Mean nearest-neighbour distance and ionisation energy of films with (100) faces

The mean nearest-neighbour distance and ionisation energy shown here for 10 films with (100) faces were obtained by calculation, with PBEsol as the method and Quantum ESPRESSO 7.5 as the program.

<table>
<tr><th>crystal</th><th>crystal structure</th><th>film</th><th>mean nearest-neighbour distance (Å)</th><th>ionisation energy (eV)</th></tr>
<tr><td>BaLiGaP2(100)</td><td>I-4m2</td><td>7.9 Å</td><td>2.4897</td><td>3.808</td></tr>
<tr><td>Pb4TeSe2S(100)</td><td>I4/mmm</td><td>12.3 Å</td><td>2.8628</td><td>4.298</td></tr>
<tr><td>BaIF(100)</td><td>P4/nmm</td><td>6.9 Å</td><td>2.8832</td><td>4.831</td></tr>
<tr><td>ZnCdO2(100)</td><td>Pmn2_1</td><td>8.5 Å</td><td>1.9791</td><td>5.806</td></tr>
<tr><td>NaSbO3(100)</td><td>Pnma</td><td>8.2 Å</td><td>2.0105</td><td>6.260</td></tr>
<tr><td>Mg3Br4F2(100)</td><td>I4/mmm</td><td>11.6 Å</td><td>2.2537</td><td>7.270</td></tr>
<tr><td>ZrO2(100)</td><td>C2/m</td><td>6.3 Å</td><td>1.9959</td><td>7.564</td></tr>
<tr><td>TiO2(100)</td><td>P4_2/mnm</td><td>9.2 Å</td><td>1.8419</td><td>7.709</td></tr>
<tr><td>SnO2(100)</td><td>rutile</td><td>11.9 Å</td><td>2.0469</td><td>8.038</td></tr>
<tr><td>WO3(100)</td><td>P4/ncc</td><td>7.9 Å</td><td>1.7702</td><td>8.563</td></tr>
</table>

The highest ionisation energy in the table belongs to WO3(100), at 8.563 eV, and the lowest to BaLiGaP2(100), at 3.808 eV. If we compare the mean nearest-neighbour distance with the ionisation energy, the one generally rises as the other falls, though not in every case. SnO2(100) does not fit this tendency: its mean nearest-neighbour distance is larger than that of ZnCdO2(100) (2.0469 Å against 1.9791 Å), yet its ionisation energy is higher (8.038 eV against 5.806 eV). A second exception concerns BaIF(100) and BaLiGaP2(100). BaIF(100) has the larger mean nearest-neighbour distance, 2.8832 Å against 2.4897 Å, yet its ionisation energy is higher than that of BaLiGaP2(100), 4.831 eV against 3.808 eV. If we separate out the 6 crystals that contain oxygen, their mean ionisation energy is 7.323 eV, against 5.052 eV for the rest.